### Computed ionisation energy and in-plane Young's modulus for single layers

Here are 17 single layers, each with its ionisation energy and in-plane Young's modulus as calculated using LDA in SIESTA.

| crystal | ionisation energy (eV) | in-plane Young's modulus (N/m) |
|---|---|---|
| AlBN2 | 5.877 | 156 |
| PtO2 | 7.135 | 142 |
| SnBrN | 6.376 | 119 |
| AlN | 5.760 | 115 |
| HfS2 | 6.373 | 87 |
| MgH2O2 | 4.592 | 68 |
| SnSeS | 6.287 | 67 |
| PbBrF | 7.165 | 53 |
| InSe | 6.139 | 52 |
| InTe | 5.546 | 47 |
| CaH2O2 | 4.952 | 45 |
| Tl2O | 4.960 | 33 |
| CdCl2 | 7.930 | 29 |
| TlF | 5.897 | 26 |
| InF | 4.784 | 21 |
| PbCl2 | 7.309 | 15 |
| Tl2Se | 4.543 | 11 |

For in-plane Young's modulus, AlBN2 sits at the upper end of the table with 156 N/m and Tl2Se at the lower end with 11 N/m. In this table, the ionisation energy does not rise or fall in any consistent way with the in-plane Young's modulus. With an in-plane Young's modulus of 68 N/m, MgH2O2 nearly matches SnSeS at 67 N/m, yet the two part company on ionisation energy, with 4.592 eV and 6.287 eV. Among the 3 crystals that contain nitrogen, the mean in-plane Young's modulus comes to 130 N/m, whereas the other crystals average 50 N/m.